### Table of volume per atom, density and minimum direct gap for crystals that contain boron

For 9 crystals that contain boron, the volume per atom, density and minimum direct gap were computed with WC using SIESTA 5.4.2, and the results are given in the table. The chemical formula fixes the mean atomic mass, so this quantity requires no calculation. From calculations alone, it cannot be told whether all of these crystals can be made, and a number of them exist only on paper.

```
crystal    structure  volume per atom (Å³)  density (g/cm³)  mean atomic mass (u)  minimum direct gap (eV)
BP              R-3m                11.872            2.922                    21                    2.357
B2CS           I-42d                 8.900            3.064                    16                    1.291
LiGeBO4          I-4                10.139            3.612                    22                    4.731
Sr2MgB2O6       C2/m                11.274            4.247                    29                    4.664
GaBPN           P3m1                11.902            4.378                    31                    0.459
B5Sb2P3          R3m                14.309            4.532                    39                    1.330
B2SbAs          P3m1                16.104            5.628                    55                    1.091
B2SbAs            Cm                15.998            5.665                    55                    0.658
B2TeC          I-42d                11.638            5.751                    40                    0.229
```

Of the crystals listed, B2SbAs (P3m1) has the largest volume per atom, at 16.104 Å³, and B2CS has the smallest, at 8.900 Å³. Crystals with a higher mean atomic mass generally have a larger volume per atom as well. Against this tendency, the volume per atom of Sr2MgB2O6 is smaller than that of BP, 11.274 Å³ as opposed to 11.872 Å³, even though Sr2MgB2O6 has the higher mean atomic mass of the two (29 u as opposed to 21 u). B2TeC likewise departs from the trend. Its mean atomic mass (40 u) is higher than that of GaBPN (31 u), while its volume per atom, at 11.638 Å³, is smaller than the 11.902 Å³ of GaBPN. Taken as a group, the 3 crystals that contain antimony average 15.470 Å³ in volume per atom. The others average 10.954 Å³.